Below are the effective electron mass and minimum direct gap of 6 crystals that contain indium. These were computed, not measured. We used PBEsol as run in Quantum ESPRESSO. We did not calculate the mean atomic mass. We read it off the chemical formula.

| crystal | electron mass (mₑ) | mean atomic mass (u) | minimum direct gap (eV) |
|---|---|---|---|
| AlGa3InAs5 (Imm2) | 0.028 | 73 | 0.357 |
| Ga3InN4 (Pm) | 0.118 | 48 | 0.954 |
| Al2GaInP4 (Pm) | 0.262 | 45 | 1.410 |
| TaInPb2O6 (I4/m) | 0.304 | 81 | 2.350 |
| Hf2In2O7 (C2/m) | 0.455 | 64 | 2.617 |
| In3BiO6 (R3) | 0.799 | 65 | 2.292 |

A larger minimum direct gap generally went with a larger effective electron mass. This was a tendency, not a strict rule. TaInPb2O6 went against this. Its minimum direct gap was larger than that of In3BiO6 (2.350 eV against 2.292 eV). Yet its effective electron mass was smaller: 0.304 mₑ against 0.799 mₑ. The mean effective electron mass was 0.519 mₑ for the 3 crystals that contain oxygen. It was 0.136 mₑ for all other crystals. The effective electron mass was largest for In3BiO6 (0.799 mₑ) and smallest for AlGa3InAs5 (0.028 mₑ).

These were calculated crystals. The calculations did not show that all can be made, and some exist only on paper.